The table collects PBEsol results from the unnamed code for the surface energy, electron affinity, mean nearest-neighbour distance and ionisation energy of 9 films with (100) faces.

| crystal | crystal structure | film | surface energy (J/m²) | electron affinity (eV) | mean nearest-neighbour distance (Å) | ionisation energy (eV) |
|---|---|---|---|---|---|---|
| PtSnTe4(100) | C2/m | 5.5 Å | 0.153 | 4.90 | 2.750 | 5.0 |
| CuBiS2(100) | Pnma | 9.2 Å | 0.400 | 4.01 | 2.356 | 4.4 |
| Cd6TeS5(100) | C2 | 12.6 Å | 0.418 | 4.44 | 2.508 | 5.7 |
| GaIn2Sb2As(100) | Imm2 | 8.8 Å | 0.441 | 3.87 | 2.582 | 4.6 |
| ZrTiO4(100) | Pmn2_1 | 3.9 Å | 0.441 | 3.37 | 1.834 | 7.6 |
| Al3BiAs2(100) | I-4m2 | 10.4 Å | 0.621 | 4.50 | 2.496 | 4.6 |
| SiO2(100) | P4_32_12 | 5.0 Å | 0.665 | 2.83 | 1.630 | 8.6 |
| SrCaSb(100) | I4/mmm | 9.7 Å | 0.677 | 2.60 | 3.217 | 2.6 |
| KLaTi2O6(100) | I-42m | 5.5 Å | 0.828 | 2.00 | 1.967 | 5.1 |

The largest electron affinity belongs to PtSnTe4(100), with 4.90 eV. At the other end, the electron affinity of KLaTi2O6(100) is smallest, with 2.00 eV. The electron affinity and the surface energy run in opposite directions, with a larger electron affinity generally going with a lower surface energy. Compared with CuBiS2(100), Al3BiAs2(100) has a larger electron affinity (4.50 eV against 4.01 eV) but a higher surface energy (0.621 J/m² against 0.400 J/m²), contrary to the trend. Separating the 3 crystals that contain oxygen from the rest gives mean values of electron affinity of 2.73 eV and 4.05 eV, respectively.